## Films that contain rhodium: density of states near the Fermi level and mean nearest-neighbour distance

This entry gives density of states near the Fermi level and mean nearest-neighbour distance for 12 films that contain rhodium. The values come from PBEsol calculations in Quantum ESPRESSO.

| crystal | crystal structure | film | DOS within 0.2 eV of the Fermi level (states/eV per atom) | mean nearest-neighbour distance (Å) |
|---|---|---|---|---|
| AlNiCuRh(110) | Pmm2 | 8.6 Å | 0.9 | 2.50 |
| RhRu(100) | C2 | 12.6 Å | 1.1 | 2.59 |
| Co2PtRh(001) | – | 9 Å, Rh at the surface | 1.1 | 2.53 |
| RhO2(100) | rutile | 11.2 Å | 0.8 | 1.94 |
| RhIr3(100) | I4/mmm | 5.7 Å | 1.3 | 2.63 |
| Nb2CoRh(110) | – | 8 Å, Co at the surface | 1.5 | 2.62 |
| RhRu2(001) | C2/m | 12.3 Å | 1.1 | 2.60 |
| Li2GaRh(110) | F-43m | 8.4 Å | 0.4 | 2.49 |
| RhPbBi(010) | Ima2 | 10.1 Å | 0.7 | 2.75 |
| Cu3Rh(110) | – | 10 Å, Rh at the surface | 0.9 | 2.51 |
| Co2Rh2Ru(110) | I4/mmm | 5.6 Å | 1.5 | 2.46 |
| Au2Rh3(111) | – | 11 Å, Au at the surface | 1.1 | 2.65 |

The largest mean nearest-neighbour distance is that of RhPbBi(010), at 2.75 Å. The smallest mean nearest-neighbour distance is that of RhO2(100), at 1.94 Å. In this table, density of states near the Fermi level and mean nearest-neighbour distance show no clear relation.